# Crystals with the half-Heusler structure that contain germanium: density and elastic constant C12

The density and elastic constant C12 of 9 crystals with the half-Heusler structure that contain germanium were calculated with LDA, using VASP, and are collected in the table. With LDA, volumes generally come out a little too small, so the densities are slightly too high.

```
crystal  density (g/cm³)  C12 (GPa)
NaAlGe              3.34         23
LiAlGe              3.41         32
MgInGe              5.05         50
MgCdGe              5.53         45
AlAgGe              6.15         83
TiNiGe              6.96        118
TiPtGe             10.30        149
ZrPtGe             10.50        135
HfPtGe             13.28        144
```

There is a general tendency for the elastic constant C12 to increase with the density. MgCdGe and MgInGe go against this: MgCdGe has the higher density (5.53 g/cm³ against 5.05 g/cm³), yet its elastic constant C12 is lower (45 GPa against 50 GPa). For the 3 crystals that contain platinum, the mean elastic constant C12 is 143 GPa. The remaining crystals give 58 GPa.